## Mean nearest-neighbour distance, transverse speed of sound and density for a set of crystals of space group Cm

In the table below, 18 crystals of space group Cm are listed together with their mean nearest-neighbour distance, transverse speed of sound and density, which were calculated with MACE-MPA-0+D3(BJ) using MACE.

| crystal | mean nearest-neighbour distance (Å) | transverse speed of sound (km/s) | density (g/cm³) |
|---|---|---|---|
| Sc2SiGeO7 | 1.76 | 3.96 | 3.77 |
| MgZn2Be2O5 | 1.76 | 3.79 | 4.34 |
| TaNbAl2O8 | 1.88 | 3.75 | 5.23 |
| Si7SnC8 | 1.90 | 6.05 | 3.90 |
| HfIn2GeO7 | 1.90 | 2.47 | 6.24 |
| Ta3NbN4O4 | 1.96 | 2.81 | 7.62 |
| AlIn7N8 | 2.08 | 2.94 | 6.53 |
| MgSn5O6 | 2.13 | 1.72 | 5.52 |
| Zr5HfN6O3 | 2.13 | 3.27 | 6.99 |
| La4C4S3O | 2.16 | 2.07 | 4.71 |
| ZrHfSN2 | 2.22 | 2.74 | 7.89 |
| In3AsPN | 2.32 | 2.14 | 5.73 |
| Al3Ga3SbAs5 | 2.46 | 2.66 | 4.60 |
| Zn3In3As2PTe3 | 2.50 | 2.00 | 5.46 |
| Rb2KNaS6 | 2.51 | 1.81 | 2.59 |
| MgCd2Te2Se | 2.67 | 1.57 | 5.03 |
| MgZnCd2Te4 | 2.74 | 1.55 | 5.19 |
| Hg7Te5Se2 | 2.76 | 1.25 | 7.74 |

Crystals with a higher transverse speed of sound mostly have a smaller mean nearest-neighbour distance. This does not hold for Al3Ga3SbAs5 and MgSn5O6. The transverse speed of sound of Al3Ga3SbAs5 is higher (2.66 km/s against 1.72 km/s), but its mean nearest-neighbour distance is larger (2.46 Å against 2.13 Å). Taken together, the 4 crystals that contain tellurium give a mean transverse speed of sound of 1.59 km/s, the remaining ones a mean of 3.01 km/s.